We computed the band gaps of 11 crystals with the wurtzite structure with LDA in ABINIT 10.8.3. The values are listed below. The crystal structures used here had been relaxed beforehand with PBEsol. No calculation is needed for the mean atomic mass, which follows from the formula.

```
crystal	band gap (eV)	mean atomic mass (u)
GeSe	0.517	76
CdTe	0.531	120
BAs	1.087	43
ZnTe	1.124	96
GaN	1.976	42
MgTe	2.261	76
BeSe	3.101	44
MgO	3.403	20
BeS	3.414	21
AlN	4.211	20
BeO	7.630	13
```

At the two ends of the range in band gap are BeO, with 7.630 eV, and GeSe, with 0.517 eV. Looking down the table, one sees that the mean atomic mass mostly runs opposite to the band gap: crystals with a larger band gap usually have a lower mean atomic mass. The trend does not hold for MgTe and BAs. Although MgTe has the larger band gap of the two (2.261 eV against 1.087 eV), its mean atomic mass is higher than that of BAs (76 u against 43 u). The 3 crystals that contain beryllium have a mean band gap of 4.715 eV, compared with 1.889 eV for the remaining crystals.